### Crystals that contain iron, calculated density and volume per atom

The table lists 15 crystals that contain iron with their density and volume per atom, calculated with revTPSS in VASP 6.6.1. Unlike the other columns, the mean atomic mass is fixed by the formula.

| crystal | structure | density (g/cm³) | volume per atom (Å³) | mean atomic mass (u) |
|---|---|---|---|---|
| Fe3Ge | Cu3Au type | 8.650 | 11.53 | 60.04 |
| Ga2FeO4 | spinel | 5.752 | 10.69 | 37.04 |
| CaFeSO | Cmc2_1 | 3.534 | 16.91 | 36.00 |
| Fe2CoGe | F-43m | 8.998 | 11.22 | 60.81 |
| Fe3Sn | Cu3Au type | 8.920 | 13.32 | 71.56 |
| Fe3Si | Cu3Au type | 7.362 | 11.03 | 48.91 |
| Ti2Fe4SnC | P4/mmm | 8.096 | 11.53 | 56.23 |
| FePt | CsCl type | 15.149 | 13.75 | 125.46 |
| FeS | NiAs type | 6.084 | 12.00 | 43.95 |
| MnFeNiPd | P4mm | 9.126 | 12.55 | 68.97 |
| Fe3Co2Pt | P4/mmm | 11.182 | 11.89 | 80.08 |
| Fe2CoNiB4 | Pm | 7.373 | 7.67 | 34.07 |
| Fe3As | Pm-3n | 8.495 | 11.85 | 60.61 |
| FePd | WC type | 10.123 | 13.31 | 81.13 |
| Fe2CoSi | F-43m | 7.758 | 10.63 | 49.68 |

A tendency is seen for the density to be higher in crystals whose mean atomic mass is higher. Ga2FeO4 and Fe2CoNiB4 run against this. Ga2FeO4 has the higher mean atomic mass (37.04 u against 34.07 u), but its density, 5.752 g/cm³, is lower than the 7.373 g/cm³ of Fe2CoNiB4. Although the atoms of Ga2FeO4 are heavier on average than those of Fe2CoNiB4, its density is lower. The volume per atom is 10.69 Å³ for Ga2FeO4 and 7.67 Å³ for Fe2CoNiB4, and since density is mean atomic mass over volume per atom, the larger volume explains the result.